**Computed densities of selected crystals that contain nitrogen**

For 14 crystals that contain nitrogen, the densities given below were obtained from r2SCAN calculations performed in VASP. The mean atomic mass is not a result of the calculations but follows directly from the chemical formula.

```
crystal        structure  mean atomic mass (u)  density (g/cm³)
Ti3NbN4            Pm-3m                  36.6             6.10
Y5Al3N8             C2/m                  39.8             5.17
ZrWN2                P-6                  75.8            10.69
ScInN2              C2/m                  46.9             6.44
TaNbVN3            P-6m2                  61.1            10.01
TiMoCN               R3m                  42.5             7.02
Ba3SrH6Se12N2        P-6                  61.7             4.28
Pt2AsN3             P2_1                  84.5            11.02
HfRu5N6            P-6m2                  64.0             7.88
GaCd3N             Pm-3m                  84.2             7.21
Al3P2N              Imm2                  26.2             2.64
Al2Ga3InSb3N3       P31m                  65.4             5.45
Zn2SiGeN4             Pc                  35.9             5.51
Y2Sc2GaN5           C2/m                  40.7             5.41
```

Among the entries, the highest density belongs to Pt2AsN3, at 11.02 g/cm³, and the lowest to Al3P2N, at 2.64 g/cm³. For the majority of entries, a higher density is accompanied by a higher mean atomic mass. Ti3NbN4 and Ba3SrH6Se12N2 depart from this tendency. Ti3NbN4 has the higher density (6.10 g/cm³ against 4.28 g/cm³), yet its mean atomic mass (36.6 u) is lower than that of Ba3SrH6Se12N2 (61.7 u). The volume per atom is 23.97 Å³ for Ba3SrH6Se12N2 and 9.96 Å³ for Ti3NbN4. This difference outweighs the heavier atoms of Ba3SrH6Se12N2, which is why Ba3SrH6Se12N2 is the less dense crystal.